# Calculated longitudinal speed of sound and elastic constant C12 of crystals that contain bismuth

The table lists the longitudinal speed of sound and elastic constant C12 of 15 crystals that contain bismuth, calculated with PBEsol in GPAW.

```
crystal          structure  longitudinal speed of sound (km/s)  C12 (GPa)
CsNa2Bi            Heusler                               2.462        8.3
Mg3Bi2               P-3m1                               3.162       36.2
LaBi             rock salt                               3.336       12.8
TlBiO3    cubic perovskite                               4.357       63.9
SnBi             rock salt                               3.111       15.3
KSnBi               P6_3mc                               2.641       16.9
BiO2              fluorite                               4.716       98.5
PtBi             NiAs type                               3.364      111.7
B3BiSbAs              P3m1                               5.562       48.7
LuNiBi        half-Heusler                               3.847       49.5
RbBiTe2               R-3m                               2.810       13.8
BBiO4                  I-4                               2.795        8.1
KMgBi               P4/nmm                               2.955        6.9
TiCoBi        half-Heusler                               4.727       84.2
Na3BiSe4             I-43m                               2.492       16.5
```

The longitudinal speed of sound ranged from 2.462 km/s for CsNa2Bi to 5.562 km/s for B3BiSbAs. On the whole, the longitudinal speed of sound and the elastic constant C12 rose together: crystals whose longitudinal speed of sound was higher mostly also had a higher elastic constant C12.

For B3BiSbAs and PtBi, the relation was reversed: B3BiSbAs had the higher longitudinal speed of sound (5.562 km/s, compared with 3.364 km/s), yet its elastic constant C12 (48.7 GPa) was lower than that of PtBi (111.7 GPa). With 3.336 km/s and 3.364 km/s, LaBi and PtBi hardly differed in longitudinal speed of sound. Their elastic constant C12, however, was 12.8 GPa and 111.7 GPa.